Using VASP with PBEsol, the density of states near the Fermi level and change in volume per atom were calculated for 9 point defects in crystals that contain bismuth, and the results are collected below.

<table>
<tr><th>crystal</th><th>crystal structure</th><th>defect</th><th>DOS within 0.4 eV of the Fermi level (states/eV per atom)</th><th>change in volume (%)</th></tr>
<tr><td>PtBi</td><td>NiAs type</td><td>25% Sn</td><td>0.43</td><td>−2.70</td></tr>
<tr><td>RuBiO3</td><td>R3c</td><td>Pb-doped, cell of 30 atoms</td><td>0.63</td><td>0.87</td></tr>
<tr><td>CsBi2</td><td>cubic Laves</td><td>Mg-doped, cell of 24 atoms</td><td>0.45</td><td>−0.90</td></tr>
<tr><td>NiBi</td><td>NiAs type</td><td>12.5% Sb</td><td>0.62</td><td>−1.39</td></tr>
<tr><td>CuBi2</td><td>I4/mcm</td><td>Ni-doped, cell of 24 atoms</td><td>0.48</td><td>−0.69</td></tr>
<tr><td>LuBi</td><td>rock salt</td><td>12.5% Hf</td><td>0.25</td><td>−1.79</td></tr>
<tr><td>Ga4BiAs3</td><td>Pmm2</td><td>16.7% Si</td><td>0.15</td><td>−1.01</td></tr>
<tr><td>InBi</td><td>zinc blende</td><td>Sn-doped, cell of 32 atoms</td><td>0.17</td><td>0.69</td></tr>
<tr><td>BiSb3</td><td>R3m</td><td>Sn-doped, cell of 28 atoms</td><td>0.25</td><td>−0.01</td></tr>
</table>

Within this set, the change in volume per atom shows no consistent dependence on the density of states near the Fermi level.